Shear modulus, volume per atom and bulk modulus computed for a set of crystals that contain tantalum

Below are the shear modulus, volume per atom and bulk modulus of 17 crystals that contain tantalum. They were calculated with MACE 0.3.16, using MACE-MPA-0. The mean atomic mass followed from the formula and was not part of the calculated results.

| crystal | structure | mean atomic mass (u) | shear modulus (GPa) | volume per atom (Å³) | bulk modulus (GPa) |
|---|---|---|---|---|---|
| Li5TaSe5 | C2/m | 55.50 | 16.10 | 21.34 | 32.9 |
| Ta6AlPt | Pm-3 | 163.47 | 93.18 | 17.14 | 200.4 |
| TaNbRuW | F-43m | 139.69 | 111.69 | 16.36 | 327.4 |
| TiTaSi2 | R-3m | 71.25 | 75.63 | 16.32 | 124.9 |
| TaNb2P3 | Cmmm | 76.61 | 91.04 | 15.86 | 204.1 |
| Ta3Si2Ge4 | C2 | 98.84 | 129.47 | 15.54 | 201.6 |
| ZrTaIr2Si2 | Pmn2_1 | 118.80 | 112.53 | 15.53 | 237.7 |
| TaCu | WC type | 122.25 | 17.19 | 15.23 | 135.2 |
| Ti3TaSi4 | Pmmm | 54.61 | 57.74 | 14.84 | 148.3 |
| ZrTaB2 | P4/mmm | 73.45 | 130.77 | 13.40 | 222.6 |
| TaNbAg2O6 | P4/m | 58.56 | 78.79 | 12.68 | 159.6 |
| TaMnFe4 | P-6m2 | 76.54 | 82.41 | 12.52 | 154.1 |
| TaCo3 | Cu3Au type | 89.44 | 116.56 | 12.19 | 240.8 |
| ScTaO4 | Pnc2 | 48.32 | 70.26 | 11.95 | 160.6 |
| TaVCo6 | Cmme | 73.19 | 91.64 | 11.76 | 209.9 |
| Ta3CrMo2N6 | P3m1 | 72.57 | 154.61 | 10.26 | 366.9 |
| TaVCN | P3m1 | 64.48 | 101.21 | 10.23 | 279.2 |

- A higher bulk modulus generally went together with a higher shear modulus.
- TaNbRuW and ZrTaB2 did not follow this tendency. TaNbRuW had the higher bulk modulus of the two (327.4 GPa against 222.6 GPa), but its shear modulus of 111.69 GPa was lower than the 130.77 GPa of ZrTaB2.
- Ta3CrMo2N6 had the highest shear modulus in the table (154.61 GPa), and Li5TaSe5 had the lowest shear modulus (16.10 GPa).

Whether each of these crystals can actually be made was not shown by the calculations. Some of them exist only on paper.